For 7 point defects in crystals that contain silicon, the maximum atomic spin moment and maximum gap near the Fermi level were calculated with AM05 using SIESTA. The values are given below. The crystal structures had been relaxed beforehand with PBE, a different method from the one used here.

```json
[
  {"crystal": "Al2SiO5", "crystal structure": "P-1", "defect": "Al vacancy (site 3 of 4), cell of 31 atoms", "max. spin moment of an atom (μB)": 0.50, "max. gap near the Fermi level (eV)": 4.91},
  {"crystal": "ZrHfSi2O8", "crystal structure": "I-4m2", "defect": "H interstitial, cell of 37 atoms", "max. spin moment of an atom (μB)": 0.41, "max. gap near the Fermi level (eV)": 4.59},
  {"crystal": "Si3N4", "crystal structure": "P31c", "defect": "Se-doped, cell of 28 atoms", "max. spin moment of an atom (μB)": 0.34, "max. gap near the Fermi level (eV)": 2.69},
  {"crystal": "Cs3La3Si2I4", "crystal structure": "Cc", "defect": "I vacancy (site 2 of 4), cell of 23 atoms", "max. spin moment of an atom (μB)": 0.43, "max. gap near the Fermi level (eV)": 0.21},
  {"crystal": "Si2GeO6", "crystal structure": "C2", "defect": "2.78% N", "max. spin moment of an atom (μB)": 0.74, "max. gap near the Fermi level (eV)": 3.06},
  {"crystal": "SiO2", "crystal structure": "P4_12_12", "defect": "H interstitial, cell of 25 atoms", "max. spin moment of an atom (μB)": 0.88, "max. gap near the Fermi level (eV)": 3.23},
  {"crystal": "HfSiO4", "crystal structure": "I-4m2", "defect": "Al-doped, +1% biaxial strain in the (001) plane, cell of 24 atoms", "max. spin moment of an atom (μB)": 0.14, "max. gap near the Fermi level (eV)": 5.22}
]
```

Of all entries, Al-doped HfSiO4 has the largest maximum gap near the Fermi level, at 5.22 eV, while the I vacancy in Cs3La3Si2I4 has the smallest maximum gap near the Fermi level, at 0.21 eV. The values of maximum atomic spin moment show no clear dependence on maximum gap near the Fermi level here.